All the values in the table below come from calculations, not measurements: PBE+U in VASP was used to work out the maximum atomic spin moment and formation energy of 11 crystals that contain magnesium.

| crystal | max. spin moment of an atom (μB) | formation energy (eV/atom) |
|---|---|---|
| Sr4MgV3O12 (P1) | 0.97 | -2.95 |
| MgNi2F8 (I422) | 1.15 | -2.28 |
| Mg3NiP2O9 (C2/m) | 1.83 | -2.77 |
| YMgV2O6 (P2_1) | 1.85 | -3.00 |
| Mg2CoF6 (P-31c) | 2.79 | -3.32 |
| MgCrB3O7 (Cmme) | 2.96 | -2.70 |
| MgGa3CoO7 (Cmme) | 3.06 | -1.80 |
| Mg4Fe2O7 (Cmce) | 4.18 | -2.33 |
| MgMnFeO4 (Pmn2_1) | 4.26 | -2.12 |
| EuMgGe (Pnma) | 6.75 | -0.56 |
| GdMg16Ga12 (I-43m) | 6.96 | -0.17 |

The largest maximum atomic spin moment in this table is that of GdMg16Ga12, 6.96 μB, while the smallest is that of Sr4MgV3O12, 0.97 μB. In most cases, a crystal whose maximum atomic spin moment is larger also has a higher formation energy. Compare Mg2CoF6 with MgNi2F8. Although Mg2CoF6 has the larger maximum atomic spin moment of the two (2.79 μB and 1.15 μB), its formation energy of -3.32 eV/atom is lower than the -2.28 eV/atom of MgNi2F8.